Crystals of four elements: calculated formation energy and volume per atom

We calculated the formation energy and volume per atom of 10 crystals of four elements at the PBEsol level with VASP. The values are listed in the table below. The mean atomic mass requires no calculation, being determined by the composition of each crystal.

```
crystal,structure,formation energy (eV/atom),mean atomic mass (u),volume per atom (Å³)
MnFe2Pd5Pt2,P4mm,-0.062,108.89,14.0
Nb3Co3Si2Ge,P-6,-0.630,64.92,13.3
CdHgTeSe,I-4m2,-0.306,129.89,31.5
Hf2MoCN2,P3m1,-1.255,82.16,11.1
BaEuAl6Ru4,P6/mmm,-0.336,71.29,18.1
Cd3Au9Sn2Pb,R3,-0.101,170.31,20.9
AlGa3As3P,Pm,-0.362,61.49,22.1
GaInSbAs,Ima2,-0.131,95.31,28.4
BaCaTi2O6,I-42m,-3.206,36.91,12.0
CoNi6PtSi8,Pm,-0.620,51.93,12.2
```

On the whole, the formation energy tends to be higher where the volume per atom is larger. The trend does not hold for CdHgTeSe and MnFe2Pd5Pt2. The volume per atom is larger for CdHgTeSe (31.5 Å³) than for MnFe2Pd5Pt2 (14.0 Å³), but the formation energy of CdHgTeSe, −0.306 eV/atom, is lower than the −0.062 eV/atom of MnFe2Pd5Pt2. The values of volume per atom span the interval between 11.1 Å³, for Hf2MoCN2, and 31.5 Å³, for CdHgTeSe.

The calculations say nothing about whether all of these crystals can be made. Some of them have so far been described only on paper.